# Computed values of minimum direct gap, density and volume per atom for crystals that contain nitrogen

For 9 crystals that contain nitrogen, the minimum direct gap, density and volume per atom were obtained from PBE+D3(BJ) calculations carried out with GPAW 26.7.0, and the results are collected in the following table.

```
crystal     structure  minimum direct gap (eV)  density (g/cm³)  volume per atom (Å³)
ZrNCl            Pmmn                     1.85            4.009                  19.4
Ti3SnN4Cl4       Cmm2                     1.27            3.690                  17.3
B2AsN            Cmm2                     0.33            3.366                  13.6
InAlN2           P3m1                     0.95            5.438                  13.0
GaN          wurtzite                     1.72            5.820                  11.9
Ga3AlN4          P3m1                     2.16            5.231                  11.6
AlGa2N3          P3m1                     2.18            5.030                  11.5
MgSiN2           P3m1                     1.61            3.080                  10.8
BN           wurtzite                     8.32            3.507                   5.9
```

Knowing the density of a crystal in the table gives little indication of its volume per atom. In terms of atomic quantities, density is the ratio of mean atomic mass to volume per atom. A factor of 1.6605 converts this ratio from u per Å³ to g/cm³. A mean density of 5.360 g/cm³ is found for the 3 entries that contain gallium, against 3.848 g/cm³ for the rest of the table.